**Crystals that contain nitrogen: formation energy, mean nearest-neighbour distance and density**

Listed here are 8 crystals that contain nitrogen together with their formation energy, mean nearest-neighbour distance and density. The values were computed with PBE+D3(BJ) in VASP. The mean atomic mass in the table is not a result of the calculations. It follows directly from the chemical formula.

| crystal | structure | mean atomic mass (u) | formation energy (eV/atom) | mean nearest-neighbour distance (Å) | density (g/cm³) |
|---|---|---|---|---|---|
| TiSiN2F2 | Cmmm | 23.66 | -1.60 | 1.90 | 3.58 |
| GaAlN2 | P-4m2 | 31.18 | -1.02 | 1.91 | 4.72 |
| Al3Ga3Sb2N4 | Amm2 | 49.14 | -0.22 | 2.06 | 5.04 |
| AlB5P3N3 | Amm2 | 18.00 | -0.17 | 1.62 | 2.53 |
| Ge3N4 | I-43d | 39.13 | -0.04 | 1.87 | 5.58 |
| InAgNCl | R3m | 68.04 | -0.03 | 2.44 | 6.51 |
| AlCuNCl | R3m | 35.00 | -0.03 | 2.01 | 3.72 |
| AlPN2 | P-6m2 | 21.49 | -0.01 | 1.81 | 2.93 |

The highest density in the table is that of InAgNCl, at 6.51 g/cm³, and the lowest is that of AlB5P3N3, at 2.53 g/cm³. As a tendency, the crystals whose density is higher also show a higher mean atomic mass. One departure from this concerns GaAlN2 and AlCuNCl. Although the density of GaAlN2 is higher, at 4.72 g/cm³ against 3.72 g/cm³, its mean atomic mass is lower, at 31.18 u against 35.00 u. The volume per atom accounts for the density of AlCuNCl falling below that of GaAlN2 despite its heavier atoms: 15.627 Å³ for AlCuNCl, against 10.963 Å³. As density equals mean atomic mass divided by volume per atom, the extra room more than offsets the additional mass. For the 5 entries that contain aluminium, the mean density comes to 3.79 g/cm³. The rest of the table averages 5.22 g/cm³.